Using VASP at the PBE level, we obtain the mean nearest-neighbour distance and formation energy of 9 crystals that contain indium, listed in the table. The formula fixes the mean atomic mass, so this column is not a calculated result.

| crystal | mean atomic mass (u) | mean nearest-neighbour distance (Å) | formation energy (eV/atom) |
|---|---|---|---|
| In2CuSn (P-3m1) | 102.97 | 2.885 | 0.1237 |
| In7Cu4Sn (P-43m) | 98.05 | 2.769 | -0.0139 |
| In2SbP (Pmm2) | 95.59 | 2.695 | -0.1252 |
| InNi (R-3m) | 86.76 | 2.693 | 0.0924 |
| GaIn3As3N (R3m) | 81.62 | 2.463 | 0.0768 |
| Al4In4BiAs7 (Imm2) | 81.29 | 2.562 | -0.2726 |
| Ga2In3As2P3 (Cm) | 72.67 | 2.511 | -0.2736 |
| ZrIn2PbO6 (R32) | 62.41 | 2.104 | -1.7710 |
| Y2Sc3InP6 (Cm) | 51.11 | 2.701 | -1.2236 |

The table shows a tendency for the mean atomic mass to increase with the formation energy. InNi departs from this tendency. Its formation energy is higher than that of In7Cu4Sn (0.0924 eV/atom against -0.0139 eV/atom), but its mean atomic mass is lower (86.76 u against 98.05 u). Among the crystals, In2CuSn reaches the highest formation energy with 0.1237 eV/atom, while ZrIn2PbO6 shows the lowest formation energy with -1.7710 eV/atom. These calculations do not show whether all of these crystals can be made, and some of them exist only on paper.